**Calculated volume per atom, density and density of states near the Fermi level of crystals that contain tin**

This table holds calculated values of the volume per atom, density and density of states near the Fermi level for 12 crystals that contain tin, obtained with PBE+D3(BJ) in VASP. The mean atomic mass in the table is not a result of the calculations but follows from the formula.

```
crystal	structure	volume per atom (Å³)	mean atomic mass (u)	density (g/cm³)	DOS within 0.2 eV of the Fermi level (states/eV per atom)
CuSnO2	I4mm	15.7	54	5.669	0.57
VSnSe4	P2/m	22.4	81	6.000	0.56
TaVSnS6	P312	19.8	60	5.059	0.52
SnTe2	P6_3mc	30.5	125	6.795	0.52
VSnSe2S2	Pm	21.3	65	5.085	0.47
HfSnP2I2	Pm	27.6	102	6.151	0.32
NbSn2SeS5	P3m1	21.6	63	4.875	0.28
HfTaSnS6	P3m1	20.8	75	5.948	0.26
WSnSe2S2	P3m1	20.9	87	6.947	0.24
TiSnTeSe3	P3m1	24.6	89	5.974	0.19
NiSnH3	Cmcm	11.2	36	5.364	0.14
SiGeSn	P3m1	26.0	73	4.668	0.04
```

Where the volume per atom is larger, the mean atomic mass is mostly higher too. Compared with HfTaSnS6, NbSn2SeS5 has a larger volume per atom, 21.6 Å³ against 20.8 Å³, but a mean atomic mass that is lower, 63 u against 75 u.